# Calculated maximum atomic spin moment and density of states near the Fermi level of crystals that contain titanium

This table gives calculated maximum atomic spin moment and density of states near the Fermi level for 9 crystals that contain titanium. The method is PBEsol, and the program is SIESTA. The structures used here come from an earlier relaxation with r2SCAN. Mean atomic masses are given by the formula of each crystal and are not results of the calculations.

| crystal | structure | mean atomic mass (u) | max. spin moment of an atom (μB) | DOS within 0.2 eV of the Fermi level (states/eV per atom) |
|---|---|---|---|---|
| TiTaCoRu | P4mm | 97 | 1.2 | 0.83 |
| TiBO3 | R-3c | 21 | 0.9 | 0.64 |
| TiRuO4 | Cmmm | 35 | 0.7 | 0.60 |
| TiVO4 | I-4m2 | 27 | 0.9 | 0.51 |
| La2TiCoO6 | Fm-3m | 48 | 2.5 | 0.51 |
| Y3TiO6 | P-62m | 41 | 0.6 | 0.46 |
| Ti3CrCN3 | Cm | 31 | 2.0 | 0.28 |
| LaTiAl2O6 | P4/mmm | 34 | 1.0 | 0.25 |
| Ba2TiVO6 | P4/mmm | 47 | 0.9 | 0.22 |

Of all entries, La2TiCoO6 shows the largest maximum atomic spin moment and Y3TiO6 the smallest maximum atomic spin moment. Sorting by maximum atomic spin moment leaves the mean atomic mass without a recognisable pattern.

Not all of these crystals are necessarily accessible. Calculations like these cannot decide that, and some structures exist only on paper.